The following table contains calculated values of the density, volume per atom and formation energy for 9 crystals of space group Pm. The calculations were carried out in UPET with PET-OMat-S.

```json
[
  {"crystal": "Ni3Ag3Mo2", "density (g/cm³)": 9.8, "volume per atom (Å³)": 14.59, "formation energy (eV/atom)": 0.3962},
  {"crystal": "PdPt3Si3Ge", "density (g/cm³)": 11.3, "volume per atom (Å³)": 15.65, "formation energy (eV/atom)": -0.5860},
  {"crystal": "PdPt3Ge4", "density (g/cm³)": 12.1, "volume per atom (Å³)": 16.80, "formation energy (eV/atom)": -0.4673},
  {"crystal": "CoAg2Sn", "density (g/cm³)": 9.4, "volume per atom (Å³)": 17.43, "formation energy (eV/atom)": 0.1774},
  {"crystal": "Si3Sn2C3", "density (g/cm³)": 4.3, "volume per atom (Å³)": 17.43, "formation energy (eV/atom)": 0.6858},
  {"crystal": "Be2Ge2AsP3", "density (g/cm³)": 3.7, "volume per atom (Å³)": 18.44, "formation energy (eV/atom)": -0.1982},
  {"crystal": "PtGe3Te2SeS", "density (g/cm³)": 7.0, "volume per atom (Å³)": 23.15, "formation energy (eV/atom)": -0.0667},
  {"crystal": "Zn4Te2SeS", "density (g/cm³)": 5.1, "volume per atom (Å³)": 25.55, "formation energy (eV/atom)": -0.5877},
  {"crystal": "GaIn3As2P2", "density (g/cm³)": 4.9, "volume per atom (Å³)": 26.59, "formation energy (eV/atom)": -0.2314}
]
```

Crystals with a larger volume per atom mostly have a lower density. An exception is found in PtGe3Te2SeS and Si3Sn2C3: PtGe3Te2SeS has the larger volume per atom of the two (23.15 Å³ against 17.43 Å³), yet its density is higher than that of Si3Sn2C3 (7.0 g/cm³ against 4.3 g/cm³). Because density is the mean atomic mass divided by the volume per atom, the greater density of PtGe3Te2SeS relative to Si3Sn2C3 is explained by its heavier atoms. Its mean atomic mass is 97.4 u, compared with 44.7 u for Si3Sn2C3, which more than offsets its larger volume per atom. The volume per atom ranges from 14.59 Å³ for Ni3Ag3Mo2 to 26.59 Å³ for GaIn3As2P2.